For 13 crystals that contain rhodium, the volume per atom and density were calculated with PBE, using VASP. The table collects the results. Mean atomic masses are given by the formula of each crystal and are not results of the calculations.

```
crystal         structure  volume per atom (Å³)  density (g/cm³)  mean atomic mass (u)
RhIr2               P-3m1                  14.5            18.64                162.45
AuRh2              I4/mmm                  15.4            14.47                134.26
Rh3Ir              I4/mmm                  14.1            14.71                125.24
TlRh4               Pm-3m                  23.3             8.79                123.20
Rh3I           Cu3Au type                  16.3            11.10                108.91
PtRhSe3  cubic perovskite                  23.7             7.49                106.98
RhRu2              P4/mmm                  14.8            11.42                101.68
Rh3Mo4              Pm-3m                  18.2             9.02                 98.93
KRh3           Cu3Au type                  17.1             8.43                 86.96
LaRhS3   cubic perovskite                  32.8             3.42                 67.60
MgRh            CsCl type                  15.2             6.95                 63.61
Y2RhC3           P6_3/mmc                  14.3             6.11                 52.79
Al2Rh              P4/mmm                  17.0             5.11                 52.29
```

RhIr2 has the highest density in the table, 18.64 g/cm³, and LaRhS3 has the lowest, at 3.42 g/cm³. The density and the mean atomic mass tend to rise together: a higher density usually comes with a higher mean atomic mass. The tendency does not hold for RhRu2 and TlRh4. The density of RhRu2 is higher (11.42 g/cm³ against 8.79 g/cm³), but its mean atomic mass is lower (101.68 u against 123.20 u). Volume per atom: 23.3 Å³ for TlRh4, 14.8 Å³ for RhRu2. This explains why TlRh4 is less dense than RhRu2 even with the heavier atoms, because density is mass per atom divided by volume per atom.